# Computed values of mean nearest-neighbour distance and band gap for crystals that contain magnesium

The table lists the mean nearest-neighbour distance and band gap of 9 crystals that contain magnesium, calculated with PBE in SIESTA 5.4.2.

```
crystal            mean nearest-neighbour distance (Å)  band gap (eV)
LiMg (CsCl type)                                  2.97          0.000
Mg4CuAs3 (P-6m2)                                  2.69          0.000
MgVPBr (P4/mmm)                                   2.65          0.000
Mg3CdSe2S2 (Cmm2)                                 2.53          2.221
MgRuAs2 (R3m)                                     2.44          0.000
Sr2MgWO6 (I4/m)                                   2.09          2.930
MgZn2O3 (C2)                                      2.00          1.541
MgZnO2 (P-4m2)                                    2.00          1.958
Li2MgPbP2O8 (P-3)                                 1.76          4.723
```

Averaged over the 4 crystals that contain oxygen, the band gap is 2.788 eV. Over the other crystals it is 0.444 eV. Crystals with a larger band gap generally have a smaller mean nearest-neighbour distance. Mg3CdSe2S2 departs from this tendency: its band gap is larger than that of MgZn2O3 (2.221 eV against 1.541 eV), yet its mean nearest-neighbour distance is larger (2.53 Å against 2.00 Å).